The minimum optical phonon frequency and electronic permittivity of 10 crystals of three elements were determined by PBE+D3(BJ) calculations in VASP and are presented below.

```
crystal  structure  min. optical phonon at Γ (cm⁻¹)  electronic relative permittivity
MoSeS          R3m                            206.1                            14.024
WMoS4           Pm                            148.9                            12.396
ZrPCl         P3m1                            132.8                             9.933
HfBrN         Pmmn                             57.3                             5.412
InBrO         Pmmn                             49.5                             4.205
SbOF        Pna2_1                             48.8                             3.809
AlPS4         P222                             36.9                             4.229
WMoSe4       P-6m2                             28.5                            13.730
KNbCl6       F-43m                            -27.1                             3.371
MgB2Br8      P-3m1                            -53.0                             3.602
```

Crystals with a higher minimum optical phonon frequency tend to have a higher electronic permittivity. One departure from the trend concerns HfBrN and WMoSe4: the minimum optical phonon frequency of HfBrN is higher (57.3 cm⁻¹ versus 28.5 cm⁻¹), yet its electronic permittivity (5.412) is lower than that of WMoSe4 (13.730). Imaginary phonon frequencies are listed in the table as negative values. A structure that exhibits them cannot be regarded as stable in its present form.